10 point defects in crystals that contain oxygen were calculated with PBE in VASP. The table gives their defect formation energy and maximum gap near the Fermi level.

```
crystal    crystal structure                                      defect  defect formation energy (eV)  max. gap near the Fermi level (eV)
ZrHfSi2O8                I-4                Zr vacancy, cell of 59 atoms                         16.06                                 3.7
Ba2ZrSnO6             P4/mmm                Sn vacancy, cell of 39 atoms                         10.62                                 2.9
YScTa2O8                  P2  O vacancy (next to 1 Ta), cell of 23 atoms                          6.58                                 2.8
SrTiO3      cubic perovskite         Ti-on-Sr antisite, cell of 40 atoms                          4.72                                 1.7
TiMnO3                   R-3         Mn-on-Ti antisite, cell of 40 atoms                          4.09                                 0.8
Zn3CdO4                   Cm   O vacancy (site 5 of 8), cell of 31 atoms                          3.66                                 0.5
MgZn5O6                   Cm           Zn interstitial, cell of 25 atoms                          3.63                                 0.5
KCaCO3F                P-6m2           Ca interstitial, cell of 29 atoms                          1.83                                 2.5
InCu7O4                 C2/m  Cu vacancy (site 3 of 4), cell of 23 atoms                          0.36                                 0.6
NiSb2O4             P4_2/mbc            O interstitial, cell of 29 atoms                         -0.24                                 0.7
```

A higher defect formation energy tends to go with a larger maximum gap near the Fermi level in this set. Compare the O vacancy in Zn3CdO4 with the O interstitial in NiSb2O4: defect formation energy 3.66 eV and -0.24 eV, maximum gap near the Fermi level 0.5 eV and 0.7 eV. Here the higher defect formation energy comes with the smaller maximum gap near the Fermi level.

The defects carry no charge. Each energy assumes atoms are exchanged with the pure elements.